The table lists minimum direct gaps for 21 crystals that contain tin, calculated with PBEsol+D3(BJ) in GPAW. Before these runs, each structure was relaxed with PBEsol. Mean atomic mass is taken from the formula alone.

```
crystal	structure	mean atomic mass (u)	minimum direct gap (eV)
Si3SnO8	C2/m	28	3.34
Si3SnO8	P2/m	28	3.00
Mg2SiSnO6	R3	29	3.62
Li2SnO3	Cmc2_1	30	2.09
Si3SnC4	P3m1	31	2.48
SnSiO4	Pmn2_1	35	2.00
SnSiO4	P-42_1m	35	2.01
SnSiO4	Cmmm	35	2.10
Ge3SnO8	P2	39	1.61
Cd2SiSnO6	R3	47	1.69
SiGe5Sn3C9	P31m	48	1.80
CsRbSnF6	P3m1	50	5.47
SnO2	P4_2/mnm	50	0.91
ZnSnN2	Pna2_1	53	0.21
BeSnSeS	P3m1	60	1.05
SnS2	I-42d	61	1.72
Mg2SiSnAs4	I-4	62	0.99
Cs2SnCl6	Fm-3m	66	2.60
Cs2GeSnCl6	P4/mmm	67	0.19
SiGeSnSe6	P2	77	0.23
Cs2SnPbCl6	P4/mmm	80	1.02
```

A higher mean atomic mass generally goes with a smaller minimum direct gap here, though not in every case. Cs2SnCl6 and Ge3SnO8 go against this: Cs2SnCl6 has the higher mean atomic mass (66 u against 39 u) but the larger minimum direct gap (2.60 eV against 1.61 eV). For the 4 crystals that contain germanium, mean minimum direct gap is 0.96 eV. For all others it is 2.14 eV.